Scope: 12 crystals of space group R3m. Quantities: minimum optical phonon frequency and formation energy. Method: PET-MAD-S 1.6, run in UPET.

```
crystal      min. optical phonon at Γ (cm⁻¹)  formation energy (eV/atom)
Sr2ClF3                                67.40                     −3.8810
Mg3PbTe2Se2                            44.30                     −1.0266
Zn4CdS5                                36.07                     −0.9657
Al3In2P4N                              41.47                     −0.4698
Al4Sb2PN                               24.18                     −0.2518
In7Sb6As                               21.06                     −0.2482
CuGeAsSe                               57.45                     −0.1922
B5SbAsP3                               94.36                     −0.1637
GaTlAsP                                44.92                     −0.1075
GeSb2Te2Se2                           −31.95                      0.0298
HgSnBi2                                21.11                      0.1231
Si3Sn                                  79.57                      0.1422
```

The minimum optical phonon frequency does not follow the formation energy in any clear way here. Where the phonon table shows a negative frequency, read it as imaginary. Such a frequency shows that the structure is not stable in this form.